This table gives the lattice parameter a and density of 7 crystals of space group Pm-3m that contain oxygen. The values come from LDA calculations run in SIESTA 5.4.2.

```
crystal,a (Å),density (g/cm³)
Li8SO3,4.84,2.0
Ca4SeO3,5.08,3.6
SrCa3O4,4.82,4.0
Mg3SnO,4.32,4.3
Mg3ZnO4,4.19,4.6
CaCd3O4,4.66,7.2
NbO,4.17,7.5
```

Among these crystals, the lattice parameter a is largest for Ca4SeO3 (5.08 Å). It is smallest for NbO (4.17 Å). As a rule, a higher density comes with a smaller lattice parameter a. The trend is clear but not strict. Against the trend, the lattice parameter a of Ca4SeO3 is larger than that of Li8SO3, at 5.08 Å against 4.84 Å. This holds although the density of Ca4SeO3 is higher, at 3.6 g/cm³ against 2.0 g/cm³.